Listed below are 18 crystals that contain oxygen with their minimum optical phonon frequency and formation energy. The values were calculated in SevenNet at the SevenNet-l3i5 level.

```
crystal      structure  min. optical phonon at Γ (cm⁻¹)  formation energy (eV/atom)
KScSiO4           P6_3                               26                     -2.8830
Sr2RuSnO6         I4/m                              -76                     -1.9517
CaTi2PbSeO5       Amm2                               43                     -2.4138
ZnO           wurtzite                               91                     -1.4397
YNbGe2O8           I-4                              134                     -2.2819
SrHfTi2O6       P4/mmm                             -236                     -2.7141
GaAuSO            P3m1                              -38                     -0.3556
AlCuSb4O12        P2/m                               70                     -1.3913
TaNbAg2O6           R3                               51                     -1.8736
TaAuPb2O6        Fm-3m                             -190                     -1.2697
Cu6AsPO8           P23                              -98                     -0.8200
MgGeO2            R-3m                              -79                     -1.5927
Li2NbBiO6           R3                              107                     -1.7966
La2SnPbO6       P4/mmm                             -238                     -1.8574
Sr3HfTiO7         I4mm                             -183                     -3.1683
ZrHf3O8          P-43m                             -130                     -3.4320
Zn2CdSnO4         C2/m                             -155                     -1.0518
MgP2O6            C2/m                             -454                     -2.1351
```

The highest formation energy in the table, -0.3556 eV/atom, was found for GaAuSO. The lowest, -3.4320 eV/atom, was found for ZrHf3O8. Within this table, no clear connection was found between the formation energy of a crystal and its minimum optical phonon frequency. The 3 crystals that contain hafnium had a mean formation energy of -3.1048 eV/atom, the others one of -1.6743 eV/atom. Some phonon frequencies in the table were listed as negative. These stood for imaginary frequencies and meant that the structure, as computed, was unstable in this form.